Calculated effective electron mass and effective hole mass for crystals of space group P-6m2 that contain selenium

We consider 6 crystals of space group P-6m2 that contain selenium. Their effective electron mass and effective hole mass were computed in SIESTA 5.4.2 at the LDA level and are listed below. Before these calculations, all structures were relaxed with PBE+D3(BJ). The mean atomic mass is not a result of the calculations. It follows directly from the formula.

```
crystal	mean atomic mass (u)	electron mass (mₑ)	hole mass (mₑ)
Al2SeS	41.25	0.49	0.478
GaSe	74.35	0.08	0.161
WMoSe2S2	83.64	0.50	0.757
In2SeS	85.17	0.08	0.126
WSeS	98.29	0.56	0.770
MoTeSe	100.84	0.73	0.793
```

On the whole, the effective electron mass is larger where the effective hole mass is larger. This is a tendency, not a law. At the top of the range lies MoTeSe, with an effective hole mass of 0.793 mₑ. At the bottom lies In2SeS, with 0.126 mₑ.